# Computed values: minimum direct gap and ionisation energy of sheets that contain germanium

Below you will find 6 sheets that contain germanium. Their minimum direct gap and ionisation energy were calculated with PBE0@PBE, and GPAW was the program used. As a preparation step, all crystal structures were relaxed with PBE+D3(BJ).

| crystal | form | minimum direct gap (eV) | ionisation energy (eV) |
|---|---|---|---|
| GeP | 2 layers | 2.06 | 5.404 |
| NaGeI3 | 2 layers | 4.16 | 6.836 |
| Ge2AsP | single layer | 2.90 | 6.039 |
| SiGeP2 | 2 layers | 2.25 | 5.618 |
| GeSnS4 | single layer | 2.61 | 7.439 |
| SiGe5P6 | single layer | 3.20 | 6.341 |

Among these crystals, NaGeI3 has the largest minimum direct gap (4.16 eV). The smallest value, 2.06 eV, is found for GeP. As a general pattern, the ionisation energy tends to be higher where the minimum direct gap is larger. Some crystals may not follow it. Looking closely, SiGe5P6 and GeSnS4 do not fit the pattern. The minimum direct gap is 3.20 eV for SiGe5P6 and 2.61 eV for GeSnS4, while the ionisation energy is 6.341 eV for SiGe5P6 and 7.439 eV for GeSnS4, so the ionisation energy of SiGe5P6 is lower.